## Point defects in crystals that contain silicon, density of states near the Fermi level, outward shift of the neighbours and defect formation energy

The table below lists 10 point defects in crystals that contain silicon with their density of states near the Fermi level, outward shift of the neighbours and defect formation energy. All values were calculated with r2SCAN in VASP.

```
crystal   crystal structure                                             defect  DOS within 0.4 eV of the Fermi level (states/eV per atom)  mean outward shift of neighbours (Å)  defect formation energy (eV)
Si5C3                    Cm         Si vacancy (next to 4 C), cell of 31 atoms                                                      0.089                                  0.42                         4.390
Si6GeC5                Pmm2   Ge-on-C antisite (site 3 of 3), cell of 48 atoms                                                      0.071                                  0.28                         3.261
Si3C                   P3m1          C vacancy (site 1 of 2), cell of 31 atoms                                                      0.136                                  0.28                         3.416
Si2GeSn                P3m1                Sn-on-Ge antisite, cell of 36 atoms                                                      0.047                                  0.13                         0.128
CoNi3Si8             I4/mmm  Si-on-Ni antisite (site 1 of 2), cell of 24 atoms                                                      0.270                                  0.09                         3.944
V3Si                  Pm-3n                 V-on-Si antisite, cell of 32 atoms                                                      1.103                                  0.01                        −0.300
CoNiSi4                R-3m                       Co vacancy, cell of 23 atoms                                                      0.219                                 −0.04                         3.081
LaFeSi               P4/nmm                       Fe vacancy, cell of 23 atoms                                                      0.821                                 −0.04                         1.008
PdPtSi2              P2_1/m                       Pd vacancy, cell of 31 atoms                                                      0.243                                 −0.10                         1.732
NbSi3C4                P3m1                Si-on-Nb antisite, cell of 32 atoms                                                      0.167                                 −0.17                        −0.872
```

In most cases, the crystal with the higher defect formation energy also has the larger outward shift of the neighbours. This does not hold for the Co vacancy in CoNiSi4 and the Sn-on-Ge antisite in Si2GeSn. The defect formation energy of the Co vacancy in CoNiSi4 is higher (3.081 eV against 0.128 eV), but its outward shift of the neighbours of −0.04 Å is smaller than the 0.13 Å of the Sn-on-Ge antisite in Si2GeSn.

Of all crystals here, the Si-on-Nb antisite in NbSi3C4 comes out with the smallest outward shift of the neighbours, −0.17 Å. At the other end is the Si vacancy in Si5C3, with 0.42 Å. If you take only the 4 crystals that contain carbon, the mean outward shift of the neighbours is 0.20 Å, compared with 0.01 Å for the rest.

The defect energies are for neutral defects, with atoms exchanged with the pure elements.